For 16 crystals of space group Imma, shear modulus, band gap, longitudinal speed of sound and Poisson's ratio were computed at the PBEsol level with the unnamed code, as listed below.

\begin{tabular}{lrrrr}
\hline
crystal & shear modulus (GPa) & band gap (eV) & longitudinal speed of sound (km/s) & Poisson's ratio \\
\hline
PtSnTe4 & 13.23 & 0.0 & 2.362 & 0.2696 \\
WSnS4 & 24.90 & 0.0 & 3.533 & 0.2020 \\
InRuPb & 37.50 & 0.0 & 3.770 & 0.3339 \\
PtSnS4 & 28.70 & 0.6 & 3.863 & 0.2370 \\
Sn3PbSeS3 & 31.72 & 0.0 & 4.064 & 0.2740 \\
LuCoRh & 59.60 & 0.0 & 4.270 & 0.3171 \\
Ca3GeS & 17.40 & 0.6 & 4.871 & 0.3147 \\
Y2Cu2SeSO2 & 42.21 & 1.4 & 5.004 & 0.3089 \\
Ca3SiS & 17.30 & 0.6 & 5.441 & 0.3174 \\
AlCuW & 132.40 & 0.0 & 5.863 & 0.2477 \\
MgZnSiS4 & 27.15 & 0.4 & 6.074 & 0.3475 \\
LiTaTeO6 & 83.59 & 2.3 & 6.661 & 0.2064 \\
TiMoN & 113.43 & 0.0 & 7.182 & 0.2915 \\
Ge2SnN4 & 138.26 & 0.7 & 7.534 & 0.2256 \\
YAlO3 & 103.64 & 4.4 & 7.901 & 0.2782 \\
ScZnAlO4 & 85.85 & 3.4 & 8.010 & 0.2890 \\
\hline
\end{tabular}

The Poisson's ratio is highest for MgZnSiS4 at 0.3475 and lowest for WSnS4 at 0.2020. The Poisson's ratio and the shear modulus do not follow each other in any clear way here. As is usual for PBEsol, these band gaps are likely smaller than the measured ones.